# Band gap and Grüneisen parameter of selected crystals with the half-Heusler structure

For 7 crystals with the half-Heusler structure I calculated band gap and Grüneisen parameter with LDA. The runs were done in VASP 6.6.1, and the results are in the table.

| crystal | band gap (eV) | Grüneisen parameter at 300 K |
|---|---|---|
| MgAgSb | 0.00 | 1.8 |
| HfPtSi | 1.38 | 1.6 |
| MgPtSb | 0.00 | 1.8 |
| ZrPtSi | 1.43 | 1.6 |
| MgNiSb | 0.00 | 1.7 |
| LiZnN | 0.96 | 1.5 |
| LiMgN | 2.45 | 1.4 |

Band gap and Grüneisen parameter run against each other here: a larger band gap mostly comes with a smaller Grüneisen parameter. ZrPtSi and LiZnN do not fit the tendency. The band gap of ZrPtSi is larger (1.43 eV against 0.96 eV), while its Grüneisen parameter is larger (1.6 against 1.5). Mean band gap: 0.00 eV for the 3 crystals that contain antimony, 1.55 eV for the remaining ones.